Data for germanium-doped crystals: maximum gap near the Fermi level and distance to the site's neighbours

The table below lists the maximum gap near the Fermi level and distance to the site's neighbours of 14 germanium-doped crystals, as I calculated them with PBEsol in VASP.

```
crystal    crystal structure                                                                 defect  max. gap near the Fermi level (eV)  mean distance to neighbours (Å)
Sb4Te3Se3                  –                                      Ge-doped, sheet, cell of 20 atoms                               0.514                             2.87
Ga3As2P                 P3m1                                             Ge-doped, cell of 36 atoms                               0.617                             2.42
GaP                     R-3m  Ge-doped, +0.75% biaxial strain in the (0001) plane, cell of 28 atoms                               0.593                             2.40
CdP2                  I4_122                                             Ge-doped, cell of 24 atoms                               0.536                             2.36
YScAlN3                 P3m1                                             Ge-doped, cell of 24 atoms                               0.205                             2.13
ScAlO3                   R32                                             Ge-doped, cell of 40 atoms                               2.766                             2.07
AlN                 wurtzite                                             Ge-doped, cell of 36 atoms                               3.268                             2.00
AlGa2N3               Cmc2_1                                             Ge-doped, cell of 24 atoms                               2.153                             1.92
Al2InN3                 P3m1                                             Ge-doped, cell of 36 atoms                               0.481                             1.91
MgTiIn2N4              P-6m2                                             Ge-doped, cell of 32 atoms                               0.389                             1.90
Ga2InN3                 P3m1                                             Ge-doped, cell of 24 atoms                               0.803                             1.89
NaPN2                  I-42d                                             Ge-doped, cell of 32 atoms                               4.574                             1.83
Na3SbO4                P-43n                                             Ge-doped, cell of 32 atoms                               2.217                             1.77
Ag2CO3                P2_1/m                                             Ge-doped, cell of 36 atoms                               0.226                             1.73
```

The distance to the site's neighbours of Ge-doped Sb4Te3Se3, 2.87 Å, is the largest in the table, and that of Ge-doped Ag2CO3, 1.73 Å, is the smallest. In these data the maximum gap near the Fermi level shows no clear dependence on the distance to the site's neighbours. A mean distance to the site's neighbours of 1.86 Å is found for the 3 crystals that contain oxygen, against 2.15 Å for the remaining ones.